Below are 8 crystals that contain barium with their longitudinal speed of sound, heat capacity at 300 K, entropy at 298 K and density, as calculated in UPET 0.3.1 with PET-OMAD-S.

```
crystal,structure,longitudinal speed of sound (km/s),isobaric heat capacity at 300 K (J/(K·mol of atoms)),entropy at 298 K (J/(K·mol of atoms)),density (g/cm³)
BaGaGeH,P3m1,3.903,20.1,31.8,5.661
BaMg2SbAs,C2/m,4.211,24.2,37.5,4.386
Ba3SrBr2N2,Pm,3.580,24.5,42.0,5.227
Ba3SrS4,Pm-3m,4.323,24.5,39.3,4.242
BaCaS2,P4/mmm,5.025,24.9,37.8,3.609
BaSe,rock salt,3.617,25.0,46.7,5.086
BaSr2Hg3,P-3m1,2.513,25.7,56.1,8.033
BaCu2Se2,I4/mmm,3.668,26.0,44.5,6.786
```

The highest density in the table belongs to BaSr2Hg3 (8.033 g/cm³), the lowest density to BaCaS2 (3.609 g/cm³). On the whole, the density and the longitudinal speed of sound move in opposite directions: a higher density tends to come with a lower longitudinal speed of sound. BaGaGeH and BaSe go the other way. Although the density of BaGaGeH (5.661 g/cm³) is higher than that of BaSe (5.086 g/cm³), the longitudinal speed of sound of BaGaGeH (3.903 km/s) is higher than that of BaSe (3.617 km/s).